Calculated with PET-OMat-S in UPET, the maximum shift of a host atom and defect formation energy of 13 point defects in crystals that contain indium are summarized in the following table.

\begin{tabular}{lrrrr}
\hline
crystal & crystal structure & defect & max. shift of a host atom (Å) & defect formation energy (eV) \\
\hline
InAg3 & Cmmm & Ag-on-In antisite, +0.5\% biaxial strain in the (110) plane, cell of 32 atoms & 0.0 & 0.1 \\
ZnIn2O4 & spinel & Zn-on-In antisite, cell of 28 atoms & 0.1 & 1.9 \\
In2AsP & P-4m2 & As-on-P antisite, cell of 32 atoms & 0.1 & 0.0 \\
YSc2InN4 & I-4m2 & In vacancy, −0.75\% biaxial strain in the (001) plane, cell of 39 atoms & 0.1 & 3.6 \\
GaInAsN & P3m1 & Ga interstitial, cell of 37 atoms & 0.2 & 2.0 \\
In2SbAs & P3m1 & Sb interstitial, cell of 37 atoms & 0.2 & 2.1 \\
GaIn3AsP3 & R3m & P-on-Ga antisite, cell of 32 atoms & 0.2 & 2.0 \\
ScInN2 & R-3m & Li interstitial, +1.6\% biaxial strain in the (0001) plane, cell of 29 atoms & 0.3 & 2.4 \\
In2Ag & I4/mcm & In vacancy, cell of 23 atoms & 0.3 & 0.4 \\
AlGa6InN8 & P-42m & N vacancy (next to 3 Ga and 1 In), cell of 31 atoms & 0.3 & 2.0 \\
InCuSe2 & P3m1 & H interstitial, cell of 37 atoms & 0.3 & 0.7 \\
Ga5InSb4As2 & P3m1 & As vacancy (next to 1 Ga and 3 In), cell of 35 atoms & 0.5 & 2.2 \\
In2Ru & Fddd & In vacancy, cell of 23 atoms & 0.8 & 0.5 \\
\hline
\end{tabular}

At 3.6 eV, the defect formation energy of the In vacancy in YSc2InN4 is the highest in the table. That of the As-on-P antisite in In2AsP, 0.0 eV, is the lowest. Within this set, the defect formation energy shows no evident dependence on the maximum shift of a host atom. The 4 crystals that contain nitrogen have a mean defect formation energy of 2.5 eV, compared with 1.1 eV for the rest.

The defects are neutral, and their energies refer to atoms exchanged with the pure elements.